**Films that contain selenium and their calculated density of states near the Fermi level, work function and surface energy**

Each of the 12 films that contain selenium in the table was calculated with LDA using VASP, and the columns give their density of states near the Fermi level, work function and surface energy.

```json
[
  {"crystal": "Pt2TeSeS2(010)", "crystal structure": "Cm", "film": "7.5 Å", "DOS within 0.2 eV of the Fermi level (states/eV per atom)": 0.57, "work function (eV)": 5.357, "surface energy (J/m²)": 1.3},
  {"crystal": "LaSe(110)", "crystal structure": "rock salt", "film": "8.5 Å", "DOS within 0.2 eV of the Fermi level (states/eV per atom)": 0.65, "work function (eV)": 2.792, "surface energy (J/m²)": 1.1},
  {"crystal": "NiSe(10-10)", "crystal structure": "NiAs type", "film": "9.4 Å", "DOS within 0.2 eV of the Fermi level (states/eV per atom)": 0.61, "work function (eV)": 5.267, "surface energy (J/m²)": 0.8},
  {"crystal": "LuCoTeSe(11-20)", "crystal structure": "P3m1", "film": "3.7 Å", "DOS within 0.2 eV of the Fermi level (states/eV per atom)": 1.07, "work function (eV)": 4.615, "surface energy (J/m²)": 0.7},
  {"crystal": "CrCuSe2(11-20)", "crystal structure": "R3m", "film": "3.6 Å", "DOS within 0.2 eV of the Fermi level (states/eV per atom)": 0.44, "work function (eV)": 4.904, "surface energy (J/m²)": 0.6},
  {"crystal": "Mn3SeS2(010)", "crystal structure": "Immm", "film": "7.3 Å", "DOS within 0.2 eV of the Fermi level (states/eV per atom)": 0.92, "work function (eV)": 4.238, "surface energy (J/m²)": 0.6},
  {"crystal": "MnSe(001)", "crystal structure": "rock salt", "film": "5.1 Å", "DOS within 0.2 eV of the Fermi level (states/eV per atom)": 0.83, "work function (eV)": 4.663, "surface energy (J/m²)": 0.4},
  {"crystal": "Cd2SeS(110)", "crystal structure": "P4/mmm", "film": "8.2 Å", "DOS within 0.2 eV of the Fermi level (states/eV per atom)": 0.15, "work function (eV)": 5.273, "surface energy (J/m²)": 0.4},
  {"crystal": "PdSe2(100)", "crystal structure": "Pa-3", "film": "6.2 Å", "DOS within 0.2 eV of the Fermi level (states/eV per atom)": 0.25, "work function (eV)": 5.213, "surface energy (J/m²)": 0.4},
  {"crystal": "CuSe2(001)", "crystal structure": "Pa-3", "film": "12.0 Å", "DOS within 0.2 eV of the Fermi level (states/eV per atom)": 0.56, "work function (eV)": 5.171, "surface energy (J/m²)": 0.3},
  {"crystal": "SeS(001)", "crystal structure": "P4/mmm", "film": "11.0 Å", "DOS within 0.2 eV of the Fermi level (states/eV per atom)": 0.44, "work function (eV)": 5.402, "surface energy (J/m²)": 0.3},
  {"crystal": "AgAuSeS(11-20)", "crystal structure": "R3m", "film": "4.0 Å", "DOS within 0.2 eV of the Fermi level (states/eV per atom)": 0.35, "work function (eV)": 5.878, "surface energy (J/m²)": 0.3}
]
```

The largest work function in the table belongs to AgAuSeS(11-20) (5.878 eV), the smallest to LaSe(110) (2.792 eV). If the crystals are compared in pairs, the one with the larger work function mostly has the lower density of states near the Fermi level. An exception is found in Pt2TeSeS2(010) and PdSe2(100), where the crystal with the larger work function, Pt2TeSeS2(010) (5.357 eV against 5.213 eV), has the higher density of states near the Fermi level, 0.57 states/eV per atom against 0.25 states/eV per atom. Although the work function is almost equal for Pt2TeSeS2(010) (5.357 eV) and Cd2SeS(110) (5.273 eV), the density of states near the Fermi level differs markedly, 0.57 states/eV per atom against 0.15 states/eV per atom.